### Elemental crystals, density, c/a ratio and shortest interatomic distance

For 16 elemental crystals I computed the density, c/a ratio and shortest interatomic distance using PBEsol as implemented in the unnamed plane-wave code. The values are collected below.

```json
[
  {"crystal": "C", "structure": "P4_32_12", "density (g/cm³)": 3.6, "c/a": 1.229, "shortest distance (Å)": 1.56},
  {"crystal": "B", "structure": "R-3m", "density (g/cm³)": 2.5, "c/a": 2.563, "shortest distance (Å)": 1.67},
  {"crystal": "S", "structure": "P3_221", "density (g/cm³)": 2.2, "c/a": 0.577, "shortest distance (Å)": 2.06},
  {"crystal": "Fe", "structure": "hcp", "density (g/cm³)": 9.4, "c/a": 1.582, "shortest distance (Å)": 2.38},
  {"crystal": "Co", "structure": "hcp", "density (g/cm³)": 9.4, "c/a": 1.615, "shortest distance (Å)": 2.44},
  {"crystal": "Ni", "structure": "hcp", "density (g/cm³)": 9.3, "c/a": 1.642, "shortest distance (Å)": 2.45},
  {"crystal": "Ge", "structure": "P4_32_12", "density (g/cm³)": 5.9, "c/a": 1.173, "shortest distance (Å)": 2.48},
  {"crystal": "Ge", "structure": "I4_1/amd", "density (g/cm³)": 6.6, "c/a": 0.547, "shortest distance (Å)": 2.65},
  {"crystal": "Os", "structure": "hcp", "density (g/cm³)": 22.7, "c/a": 1.578, "shortest distance (Å)": 2.67},
  {"crystal": "Au", "structure": "hcp", "density (g/cm³)": 19.2, "c/a": 1.678, "shortest distance (Å)": 2.86},
  {"crystal": "Sb", "structure": "R-3m", "density (g/cm³)": 7.2, "c/a": 2.511, "shortest distance (Å)": 2.91},
  {"crystal": "Mg", "structure": "P6/mmm", "density (g/cm³)": 1.8, "c/a": 0.608, "shortest distance (Å)": 2.92},
  {"crystal": "Sc", "structure": "P6_222", "density (g/cm³)": 3.1, "c/a": 2.513, "shortest distance (Å)": 3.12},
  {"crystal": "Zr", "structure": "hcp", "density (g/cm³)": 6.7, "c/a": 1.607, "shortest distance (Å)": 3.15},
  {"crystal": "Mg", "structure": "hcp", "density (g/cm³)": 1.8, "c/a": 1.638, "shortest distance (Å)": 3.17},
  {"crystal": "Y", "structure": "hcp", "density (g/cm³)": 4.7, "c/a": 1.552, "shortest distance (Å)": 3.48}
]
```

Y has the largest shortest interatomic distance in the table, 3.48 Å, and C the smallest, 1.56 Å. The shortest interatomic distance and the c/a ratio appear unrelated here. Sc and Zr have nearly the same shortest interatomic distance (3.12 Å and 3.15 Å), but clearly different values of c/a ratio: 2.513 and 1.607.